This table gathers calculated values of the surface energy and mean nearest-neighbour distance for 11 films that contain cobalt. All of them come from PET-OMat-S calculations run in UPET 0.3.1.

| crystal | crystal structure | film | surface energy (J/m²) | mean nearest-neighbour distance (Å) |
|---|---|---|---|---|
| Co2C(001) | Pnnm | 5.7 Å | 2.50 | 1.8451 |
| Co3B(001) | Pnma | 6.5 Å | 2.67 | 1.9727 |
| CoMo2S4(100) | C2/m | 11.0 Å | 2.31 | 2.2692 |
| Co2NiSi6(100) | Immm | 5.7 Å | 1.58 | 2.3068 |
| CoNiSi4(100) | P4/nmm | 7.5 Å | 1.46 | 2.3127 |
| Fe2Co(110) | Cmme | 3.5 Å | 2.53 | 2.3159 |
| CoPdSi2(001) | P2_1 | 13.8 Å | 1.07 | 2.3561 |
| Al2Co(11-20) | P-3m1 | 6.9 Å | 1.52 | 2.3981 |
| AlCo(11-20) | R-3m | 6.7 Å | 1.87 | 2.4336 |
| Al5Co(001) | P2/m | 19.4 Å | 0.79 | 2.5970 |
| CoAgSn2(010) | Pmn2_1 | 6.9 Å | 0.51 | 2.6486 |

- The largest mean nearest-neighbour distance in this set belongs to CoAgSn2(010) (2.6486 Å), and the smallest mean nearest-neighbour distance belongs to Co2C(001) (1.8451 Å).
- For most pairs of crystals in the table, the one whose surface energy is higher has the smaller mean nearest-neighbour distance.
- A counterexample appears with AlCo(11-20) and CoNiSi4(100): with 1.87 J/m² against 1.46 J/m², AlCo(11-20) has the higher surface energy, and still its mean nearest-neighbour distance is larger, at 2.4336 Å compared with 2.3127 Å.
- With surface energy values of 2.50 J/m² and 2.53 J/m², Co2C(001) and Fe2Co(110) are close in this respect, but their mean nearest-neighbour distance values of 1.8451 Å and 2.3159 Å set them clearly apart.